The following table contains calculated values: the ionisation energy and minimum direct gap of 11 films with (11-20) faces, obtained with PBE in Quantum ESPRESSO.

```json
[
  {"crystal": "SnC(11-20)", "crystal structure": "wurtzite", "film": "5.4 Å, H-capped", "ionisation energy (eV)": 5.0, "minimum direct gap (eV)": 3.1},
  {"crystal": "BeTe(11-20)", "crystal structure": "wurtzite", "film": "4.0 Å", "ionisation energy (eV)": 5.9, "minimum direct gap (eV)": 2.9},
  {"crystal": "AlN(11-20)", "crystal structure": "wurtzite", "film": "6.3 Å", "ionisation energy (eV)": 5.8, "minimum direct gap (eV)": 2.8},
  {"crystal": "Al5Ga2N7(11-20)", "crystal structure": "–", "film": "11 Å, Ga at the surface", "ionisation energy (eV)": 6.0, "minimum direct gap (eV)": 2.6},
  {"crystal": "Zn2SeS(11-20)", "crystal structure": "P3m1", "film": "5.9 Å", "ionisation energy (eV)": 6.1, "minimum direct gap (eV)": 2.5},
  {"crystal": "Al3Ga2SbAs4(11-20)", "crystal structure": "R3m", "film": "4.1 Å", "ionisation energy (eV)": 5.3, "minimum direct gap (eV)": 1.7},
  {"crystal": "Zn3Cd2TeS4(11-20)", "crystal structure": "R3m", "film": "8.1 Å", "ionisation energy (eV)": 5.4, "minimum direct gap (eV)": 1.5},
  {"crystal": "Sn4PbTe2S3(11-20)", "crystal structure": "R3m", "film": "4.3 Å", "ionisation energy (eV)": 4.7, "minimum direct gap (eV)": 1.2},
  {"crystal": "Ga3B2SbAs4(11-20)", "crystal structure": "R3m", "film": "7.7 Å", "ionisation energy (eV)": 4.9, "minimum direct gap (eV)": 1.0},
  {"crystal": "Y4CdAs4S(11-20)", "crystal structure": "R3m", "film": "6.8 Å", "ionisation energy (eV)": 4.1, "minimum direct gap (eV)": 0.8},
  {"crystal": "SrCaCu2Sb2(11-20)", "crystal structure": "P-3m1", "film": "6.8 Å", "ionisation energy (eV)": 4.0, "minimum direct gap (eV)": 0.3}
]
```

On the whole, the crystals with the larger minimum direct gap are also those with the higher ionisation energy. Not every pair follows this pattern. For SnC(11-20) the minimum direct gap is 3.1 eV and for Zn2SeS(11-20) it is 2.5 eV, so SnC(11-20) has the larger minimum direct gap, yet the ionisation energy of SnC(11-20), 5.0 eV, is lower than the 6.1 eV of Zn2SeS(11-20). For the 3 crystals that contain antimony, the minimum direct gap averages 1.0 eV, against 2.2 eV for the other crystals. The largest minimum direct gap is found for SnC(11-20) and the smallest for SrCaCu2Sb2(11-20).